### Volume per atom and density for a set of crystals that contain gallium

This table gives the volume per atom and density of 17 crystals that contain gallium. The figures were calculated, using CHGNet 0.3.0 within the chgnet package. Bear in mind that the mean atomic mass is a property of the formula alone and not an output of the calculations.

| crystal | structure | volume per atom (Å³) | density (g/cm³) | mean atomic mass (u) |
|---|---|---|---|---|
| AlGaW4C2 | P-6m2 | 13.436 | 13.225 | 107 |
| Ga4BiAs3 | Pmm2 | 25.863 | 5.719 | 89 |
| Ga4Sb3P | P-43m | 27.027 | 5.185 | 84 |
| Ga4SbAs3 | R3m | 25.221 | 5.147 | 78 |
| SrGa2Se4 | Cccm | 28.372 | 4.540 | 78 |
| AlGaSbAs | P3m1 | 26.341 | 4.624 | 73 |
| Ga4As3P | R3m | 22.835 | 4.860 | 67 |
| MnGa4 | Im-3m | 17.776 | 6.237 | 67 |
| Ga2AsP | R3m | 22.046 | 4.620 | 61 |
| AgGaS2 | I-42d | 22.047 | 4.551 | 60 |
| Ga3InCu4O8 | P-3m1 | 12.082 | 6.066 | 44 |
| LuAl2GaO6 | R3 | 10.160 | 6.450 | 39 |
| Ga3NO3 | R-3m | 10.644 | 6.044 | 39 |
| Ga2O3 | Ia-3 | 10.395 | 5.988 | 37 |
| MgAl2Ga2CdO8 | Imm2 | 10.861 | 5.003 | 33 |
| MgAlGaO4 | R3m | 10.590 | 4.144 | 26 |
| LiMg6GaO8 | P4/mmm | 9.560 | 3.805 | 22 |

For the volume per atom, the extremes are SrGa2Se4 (28.372 Å³) and LiMg6GaO8 (9.560 Å³), the former being the largest and the latter the smallest. As a general trend, a crystal with a larger volume per atom tends to have a higher mean atomic mass too. Compare AlGaSbAs with AlGaW4C2. The volume per atom is 26.341 Å³ for AlGaSbAs and 13.436 Å³ for AlGaW4C2, so AlGaSbAs has the larger volume per atom, but its mean atomic mass is lower: 73 u against 107 u. Another counter-example is given by SrGa2Se4 and Ga4BiAs3. Although SrGa2Se4 has a larger volume per atom (28.372 Å³, against 25.863 Å³ for Ga4BiAs3), its mean atomic mass of 78 u is lower than the 89 u found for Ga4BiAs3. The 7 crystals that contain oxygen have a mean volume per atom of 10.613 Å³, the others a mean of 23.096 Å³.